In this example we consider 6 crystals with the fcc structure. For each of them the density of states near the Fermi level, volume per atom and elastic constant C11 were calculated at the rev-vdW-DF2 level using VASP, and the results are collected in the following table.

\begin{tabular}{lrrr}
\hline
crystal & DOS within 0.2 eV of the Fermi level (states/eV per atom) & volume per atom (Å³) & C11 (GPa) \\
\hline
Ti & 1.69 & 16.906 & 139.16 \\
Ni & 1.67 & 10.638 & 284.72 \\
Ru & 1.08 & 13.563 & 491.80 \\
Cu & 0.30 & 11.708 & 183.86 \\
Au & 0.29 & 17.512 & 172.69 \\
Ag & 0.27 & 17.184 & 126.86 \\
\hline
\end{tabular}

The elastic constant C11 ranges from 126.86 GPa for Ag to 491.80 GPa for Ru. When we compare volume per atom and elastic constant C11, we find that they tend to move in opposite directions: a larger volume per atom mostly goes with a lower elastic constant C11. The tendency does not hold for every pair. Compare Ru and Ni: Ru has the larger volume per atom (13.563 Å³ against 10.638 Å³), while its elastic constant C11 is higher (491.80 GPa against 284.72 GPa).